### Computed effective hole mass and minimum direct gap of selected crystals that contain selenium

Listed here are 11 crystals that contain selenium with their effective hole mass and minimum direct gap. The values were calculated with PBEsol, using VASP.

| crystal | structure | hole mass (mₑ) | minimum direct gap (eV) |
|---|---|---|---|
| MgAl2Se4 | spinel | 0.6 | 1.770 |
| Cs2HgSe | Heusler | 0.9 | 1.866 |
| Mg2Cd2SeS3 | Cm | 0.6 | 1.764 |
| Na2Cd3Se4 | P-43m | 0.3 | 0.905 |
| LuAgSe2 | P2_12_12_1 | 0.5 | 0.989 |
| Zn4PbSe5 | R3m | 0.4 | 1.124 |
| HfSe2 | Pca2_1 | 0.2 | 1.016 |
| GaBSeO2 | Ima2 | 2.5 | 1.643 |
| MgZnSe2 | Pmn2_1 | 0.4 | 1.814 |
| Bi3Se4Br | C2/m | 2.2 | 0.963 |
| ZnAu2SiSe2S2 | C2 | 0.6 | 0.795 |

At one end of the range stands Cs2HgSe, with a minimum direct gap of 1.866 eV. At the other stands ZnAu2SiSe2S2, with 0.795 eV. The minimum direct gap and the effective hole mass show no clear relation in this table. Averaged over the 3 crystals that contain magnesium, the minimum direct gap is 1.783 eV. The remaining crystals average 1.163 eV.

Such calculations leave open whether each of these crystals can be made, and some of them exist only on paper.